This table covers 16 crystals of space group Immm. For each crystal it gives shear modulus, longitudinal speed of sound and minimum optical phonon frequency, as calculated with PET-OMat-S in UPET.

| crystal | shear modulus (GPa) | longitudinal speed of sound (km/s) | min. optical phonon at Γ (cm⁻¹) |
|---|---|---|---|
| InNi2Sb | 4.94 | 3.51 | 49.72 |
| Y2Se3 | 21.92 | 3.90 | 59.01 |
| Ni4PtSi10 | 35.68 | 5.91 | 67.42 |
| AlCoCu2 | 37.54 | 5.19 | -39.05 |
| SrY2CoO5 | 54.25 | 5.78 | -60.26 |
| Ca2CoO3 | 64.98 | 6.99 | 151.25 |
| AlCo2Ir | 83.15 | 5.20 | 46.14 |
| Sc2InN3 | 115.06 | 7.66 | 137.43 |
| PdW2B2 | 119.62 | 5.63 | 133.12 |
| YSc2N3 | 133.82 | 8.54 | 144.93 |
| ZrHf4N5 | 134.26 | 5.89 | 96.30 |
| Zr2Ti3N5 | 140.18 | 8.46 | 129.65 |
| NbW3Si8 | 152.34 | 6.88 | 145.59 |
| HfTi2C3 | 154.83 | 7.62 | 199.52 |
| Ta6NbC7 | 176.29 | 6.42 | 82.43 |
| Hf2TaC3 | 185.79 | 6.18 | 131.64 |

A higher minimum optical phonon frequency mostly goes with a higher longitudinal speed of sound. This is a tendency, not a strict rule. The tendency fails for Y2Se3 and SrY2CoO5. The minimum optical phonon frequency is 59.01 cm⁻¹ for Y2Se3 and -60.26 cm⁻¹ for SrY2CoO5. The longitudinal speed of sound is 3.90 km/s for Y2Se3 and 5.78 km/s for SrY2CoO5, so that of Y2Se3 is lower. Some phonon frequencies in the table may be negative. Each negative value represents an imaginary frequency. An imaginary frequency marks the structure as unstable in this form.